### Calculated mean nearest-neighbour distance, minimum direct gap and effective electron mass for crystals that contain silicon

What follows is a table of mean nearest-neighbour distance, minimum direct gap and effective electron mass for 10 crystals that contain silicon, all of it calculated with LDA in VASP 6.6.1.

```json
[
  {"crystal": "SiGe2 (Pmn2_1)", "mean nearest-neighbour distance (Å)": 2.389, "minimum direct gap (eV)": 0.450, "electron mass (mₑ)": 0.3},
  {"crystal": "Si5Ge2SnC4 (R3)", "mean nearest-neighbour distance (Å)": 2.004, "minimum direct gap (eV)": 0.713, "electron mass (mₑ)": 0.4},
  {"crystal": "TiSiC2 (P3m1)", "mean nearest-neighbour distance (Å)": 1.903, "minimum direct gap (eV)": 0.991, "electron mass (mₑ)": 0.2},
  {"crystal": "SiGeS4 (I4_1/a)", "mean nearest-neighbour distance (Å)": 2.157, "minimum direct gap (eV)": 1.304, "electron mass (mₑ)": 0.3},
  {"crystal": "HfSiGePbO8 (P-1)", "mean nearest-neighbour distance (Å)": 1.858, "minimum direct gap (eV)": 1.394, "electron mass (mₑ)": 0.4},
  {"crystal": "SnSiO4 (P-3m1)", "mean nearest-neighbour distance (Å)": 1.723, "minimum direct gap (eV)": 1.876, "electron mass (mₑ)": 0.5},
  {"crystal": "In2Si3O9 (P6_3/mcm)", "mean nearest-neighbour distance (Å)": 1.702, "minimum direct gap (eV)": 2.352, "electron mass (mₑ)": 0.4},
  {"crystal": "LaNbSiGeO8 (I-4m2)", "mean nearest-neighbour distance (Å)": 1.777, "minimum direct gap (eV)": 2.718, "electron mass (mₑ)": 2.6},
  {"crystal": "Ba3TaGa3Si2O14 (P321)", "mean nearest-neighbour distance (Å)": 1.849, "minimum direct gap (eV)": 4.020, "electron mass (mₑ)": 0.6},
  {"crystal": "HfSi2O6 (C222)", "mean nearest-neighbour distance (Å)": 1.648, "minimum direct gap (eV)": 5.040, "electron mass (mₑ)": 0.6}
]
```

Crystals with a larger mean nearest-neighbour distance mostly turn out to have a smaller minimum direct gap. The rule does not hold for Ba3TaGa3Si2O14 compared with SnSiO4. Its mean nearest-neighbour distance is larger (1.849 Å versus 1.723 Å), but its minimum direct gap is larger (4.020 eV versus 1.876 eV). The mean nearest-neighbour distance barely separates HfSiGePbO8 (1.858 Å) from Ba3TaGa3Si2O14 (1.849 Å). The minimum direct gap does, at 1.394 eV against 4.020 eV.